Calculated with PW91 in FLEUR MaX-R8.1, the net spin moment per atom, degree of spin polarisation near the Fermi level and density of states near the Fermi level of 11 crystals that contain zirconium are listed here. The structures used here had been relaxed with PBEsol. The mean atomic masses are fixed by the formulas and were not calculated. Some of these crystals exist only on paper, and calculations like these do not tell whether all of them can be made.

| crystal | mean atomic mass (u) | net moment per atom (μB) | degree of spin polarisation (%) | DOS within 0.2 eV of the Fermi level (states/eV per atom) |
|---|---|---|---|---|
| ZrRuN2 (P4/mmm) | 55.08 | 0.11 | 29.3 | 0.715 |
| Ba2ZrMoO6 (Fm-3m) | 55.78 | 0.08 | 33.0 | 0.392 |
| ZrCr2N3 (I4/mmm) | 39.54 | 0.90 | 24.1 | 0.363 |
| Zr2FeBiTe2 (P-4m2) | 117.08 | 0.33 | 11.9 | 0.773 |
| ZrTi2VN4 (P2/m) | 36.74 | 0.10 | 2.2 | 0.423 |
| ZrVGe2 (P4/mmm) | 71.86 | 0.17 | 44.0 | 0.814 |
| ScZrVMn (Pmmm) | 60.52 | 1.03 | 37.8 | 1.328 |
| ZrFe2 (cubic Laves) | 67.64 | 0.95 | 16.2 | 0.886 |
| Sr2ZrRuO6 (P4/mmm) | 46.35 | 0.15 | 1.9 | 0.357 |
| ZrMn2 (cubic Laves) | 67.03 | 0.46 | 35.1 | 1.070 |
| Sr2ZrOsO6 (P4/mmm) | 55.27 | 0.01 | 1.1 | 0.331 |

Where the density of states near the Fermi level is higher, the degree of spin polarisation near the Fermi level is mostly higher too. The tendency fails for Zr2FeBiTe2 and Ba2ZrMoO6: density of states near the Fermi level 0.773 states/eV per atom against 0.392 states/eV per atom, degree of spin polarisation near the Fermi level 11.9 % against 33.0 %. The crystal with the higher density of states near the Fermi level, Zr2FeBiTe2, has the lower degree of spin polarisation near the Fermi level. ZrTi2VN4 and ZrCr2N3 are also an exception: ZrTi2VN4 has the higher density of states near the Fermi level (0.423 states/eV per atom against 0.363 states/eV per atom), yet its degree of spin polarisation near the Fermi level is lower (2.2 % against 24.1 %). With density of states near the Fermi level 0.363 states/eV per atom for ZrCr2N3 and 0.357 states/eV per atom for Sr2ZrRuO6, the two are close, yet their degrees of spin polarisation near the Fermi level differ clearly: 24.1 % against 1.9 %. The highest degree of spin polarisation near the Fermi level is that of ZrVGe2, at 44.0 %, and the lowest is that of Sr2ZrOsO6, at 1.1 %.